Consider the following 13 crystals of space group R32. Their elastic constant C33, elastic constant C13 and transverse speed of sound were calculated using SevenNet at the SevenNet-0 level, and the results are given in the table.

\begin{tabular}{lrrr}
\hline
crystal & C33 (GPa) & C13 (GPa) & transverse speed of sound (km/s) \\
\hline
Co5Pd & 313.1 & 125.40 & 2.3 \\
AlInO3 & 261.7 & 111.58 & 3.6 \\
ScInO3 & 209.9 & 110.99 & 3.3 \\
CdSnO3 & 194.9 & 100.61 & 2.6 \\
LuYO3 & 181.8 & 99.93 & 3.0 \\
YInO3 & 181.6 & 100.68 & 3.1 \\
YTlO3 & 136.2 & 86.05 & 2.2 \\
SrY2B2O7 & 96.7 & 45.33 & 2.1 \\
CdSnS3 & 88.2 & 46.21 & 1.7 \\
Ba3Cu3SiGe2 & 75.7 & 29.55 & 1.8 \\
Ba3Cd3SiGe2 & 66.4 & 25.17 & 1.7 \\
RbZn2BBr2O3 & 24.0 & 15.26 & 1.8 \\
RbZn2BCl2O3 & 15.9 & 15.04 & 1.9 \\
\hline
\end{tabular}

The highest elastic constant C33 in the table belongs to Co5Pd, at 313.1 GPa, and the lowest to RbZn2BCl2O3, at 15.9 GPa. The elastic constant C33 and the elastic constant C13 broadly rise together: the crystals with a higher elastic constant C33 are, for the most part, those with a higher elastic constant C13. This does not hold for every pair. Although the elastic constant C33 of CdSnO3 (194.9 GPa) is higher than that of YInO3 (181.6 GPa), the elastic constant C13 of CdSnO3 is lower: 100.61 GPa against 100.68 GPa.